## Mean nearest-neighbour distance and net spin moment per atom for a set of crystals that contain aluminium

Below are 10 crystals that contain aluminium with their mean nearest-neighbour distance and net spin moment per atom, all computed with PBE using VASP 6.6.1.

```
crystal,structure,mean nearest-neighbour distance (Å),net moment per atom (μB)
AlFe2O4,spinel,1.884,1.29
AlFePN,P3m1,2.020,0.93
Pr2TiAlO6,R-3,2.031,0.50
PrAlO3,R-3c,2.012,0.40
Mn4AlGaB4,C2/m,2.006,0.17
Al2CoNi,Imm2,2.477,0.14
MnAl2B6,R-3m,1.913,0.11
Al3CoPtRu,P4mm,2.548,0.05
Zr2TiAl,R-3m,2.943,0.00
AlFe2W,I4/mmm,2.542,0.00
```

On the whole, the net spin moment per atom is smaller for crystals whose mean nearest-neighbour distance is larger. An exception: Pr2TiAlO6 has a larger mean nearest-neighbour distance than MnAl2B6 (2.031 Å against 1.913 Å), yet its net spin moment per atom is larger (0.50 μB against 0.11 μB). AlFePN is another exception: its mean nearest-neighbour distance is larger than that of Mn4AlGaB4 (2.020 Å against 2.006 Å), yet its net spin moment per atom, 0.93 μB, is larger than the 0.17 μB of Mn4AlGaB4. AlFePN and Mn4AlGaB4 have nearly the same mean nearest-neighbour distance (2.020 Å and 2.006 Å) but clearly different net spin moments per atom (0.93 μB and 0.17 μB). No crystal in the table exceeds Zr2TiAl in mean nearest-neighbour distance (2.943 Å), and none falls below AlFe2O4 (1.884 Å). Such calculations cannot tell whether all of these crystals can be prepared. Some of them are known only on paper.